This section reports calculated elastic constant C12, Poisson's ratio and shear modulus for 10 crystals that contain sulfur. All values were obtained with MACE-MPA-0 as implemented in MACE 0.3.16.

| crystal | C12 (GPa) | Poisson's ratio | shear modulus (GPa) |
|---|---|---|---|
| BaPbSO6 (F-43m) | 7.73 | 0.306 | 14 |
| Eu2TeS (P4/mmm) | 34.76 | 0.237 | 27 |
| Mg4Te2SeS (P3m1) | 35.83 | 0.348 | 15 |
| Mg6TeSe3S2 (P3m1) | 38.73 | 0.342 | 17 |
| GdAgS2 (R3m) | 43.54 | 0.393 | 9 |
| LiInS2 (R3m) | 51.82 | 0.403 | 10 |
| Cu3SbS4 (P-43m) | 56.14 | 0.368 | 18 |
| Sr2TiOsS6 (I4/m) | 58.70 | 0.343 | 27 |
| Cu2ZnSnS4 (I-42m) | 59.40 | 0.330 | 26 |
| BaTiSO2 (P4/mmm) | 131.46 | 0.267 | 62 |

- The highest Poisson's ratio in the table belongs to LiInS2 (0.403), the lowest to Eu2TeS (0.237).
- As a rule, the crystals whose shear modulus is higher are those whose Poisson's ratio is lower. The tendency is not without exceptions.
- The tendency does not hold for Cu3SbS4 and BaPbSO6: with 18 GPa the shear modulus of Cu3SbS4 is higher than the 14 GPa of BaPbSO6, while the Poisson's ratio of Cu3SbS4, 0.368, is higher than that of BaPbSO6, 0.306.